## Crystals of four elements and their effective hole mass, band gap and effective electron mass

Calculated values of effective hole mass, band gap and effective electron mass are reported here for 7 crystals of four elements. They were obtained with VASP at the PBE+D3(BJ) level. Structural relaxation had been carried out with r2SCAN before the present calculations. The mean atomic mass requires no calculation, being determined by the composition of each crystal.

| crystal | hole mass (mₑ) | band gap (eV) | electron mass (mₑ) | mean atomic mass (u) |
|---|---|---|---|---|
| Cs2Pb2I5Br (I4/mmm) | 0.15 | 1.4 | 0.173 | 139.5 |
| Zn4SiGe3N8 (P1) | 1.23 | 2.1 | 0.230 | 38.7 |
| MgZnSiO4 (Imma) | 1.14 | 3.2 | 0.344 | 26.0 |
| ZnCdSiO4 (Imma) | 1.07 | 1.7 | 0.283 | 38.6 |
| CsPbI2Br (P4/mmm) | 0.15 | 1.4 | 0.174 | 134.8 |
| Cs2Pb2IBr5 (I4/mmm) | 0.16 | 1.6 | 0.196 | 120.7 |
| LaLuAl2O6 (P-3m1) | 1.96 | 3.3 | 0.389 | 46.4 |

The 3 crystals that contain lead have a mean band gap of 1.5 eV, compared with 2.6 eV for the remainder. On the whole, the effective hole mass tends to be larger where the band gap is larger. MgZnSiO4 and Zn4SiGe3N8 provide a counterexample. The band gap of MgZnSiO4 is larger (3.2 eV against 2.1 eV), but the effective hole mass of MgZnSiO4 is smaller (1.14 mₑ against 1.23 mₑ).

It is well established that PBE+D3(BJ) tends to give band gaps below the measured ones.